## Crystals of space group Pmn2_1: lattice parameter c, density of states near the Fermi level and formation energy

Listed here are 7 crystals of space group Pmn2_1 with their lattice parameter c, density of states near the Fermi level and formation energy, as calculated with r2SCAN in VASP.

| crystal | c (Å) | DOS within 0.2 eV of the Fermi level (states/eV per atom) | formation energy (eV/atom) |
|---|---|---|---|
| PtRu | 4.74 | 1.171 | 0.0458 |
| TiNiSi2 | 4.95 | 0.335 | -0.5445 |
| NbBrN | 5.00 | 0.416 | -1.0402 |
| HfNiSi2 | 5.14 | 0.255 | -0.5679 |
| TiNiGe2 | 5.16 | 0.434 | -0.3096 |
| ZrNiSi2 | 5.21 | 0.275 | -0.6438 |
| GaNiIrBi | 6.88 | 0.486 | -0.0950 |

Where one crystal has a higher formation energy than another, its density of states near the Fermi level is usually higher too. Compare HfNiSi2 and NbBrN. Although the formation energy of HfNiSi2 (-0.5679 eV/atom) is higher than that of NbBrN (-1.0402 eV/atom), the density of states near the Fermi level of HfNiSi2 (0.255 states/eV per atom) is lower than that of NbBrN (0.416 states/eV per atom).